**Calculated density, minimum direct gap and formation energy of crystals of three elements**

The following table summarises the density, minimum direct gap and formation energy obtained so far for 13 crystals of three elements. Every value comes from a calculation with SCAN, run in VASP.

| crystal | structure | density (g/cm³) | minimum direct gap (eV) | formation energy (eV/atom) |
|---|---|---|---|---|
| TiSiO4 | F-43m | 1.896 | 4.790 | -3.1603 |
| SiGeO4 | F-43m | 2.446 | 5.025 | -2.3484 |
| Ca2AsI | P3m1 | 3.411 | 2.513 | -1.6031 |
| CsLi2Sb | Heusler | 3.937 | 1.529 | -0.3980 |
| CaTiO3 | cubic perovskite | 3.940 | 2.776 | -3.4561 |
| ScAlO3 | I4/mcm | 4.278 | 3.208 | -3.4864 |
| CsSnI3 | cubic perovskite | 4.357 | 0.427 | -1.1501 |
| YAl3O6 | R3 | 4.630 | 5.883 | -3.4765 |
| Cd4SeS3 | P3m1 | 4.980 | 1.181 | -0.7499 |
| Al2CdSe4 | spinel | 5.026 | 2.011 | -0.8868 |
| CdSiAs2 | I-42d | 5.066 | 1.018 | -0.1676 |
| ScInN2 | P-4m2 | 5.184 | 2.221 | -0.9816 |
| ScInN2 | P4/mmm | 6.479 | 1.250 | -1.0109 |

In most cases, the crystals whose formation energy is higher are those whose minimum direct gap is smaller. This tendency does not hold everywhere. CsLi2Sb has a higher formation energy than CsSnI3 (-0.3980 eV/atom against -1.1501 eV/atom), yet its minimum direct gap of 1.529 eV is larger than the 0.427 eV of CsSnI3. Likewise, SiGeO4 does not follow the pattern when set beside CaTiO3. Its formation energy is higher (-2.3484 eV/atom compared with -3.4561 eV/atom), while its minimum direct gap is larger (5.025 eV compared with 2.776 eV). The minimum direct gap of ScAlO3 and of YAl3O6 differs clearly (3.208 eV and 5.883 eV) even though their formation energy is nearly identical (-3.4864 eV/atom and -3.4765 eV/atom).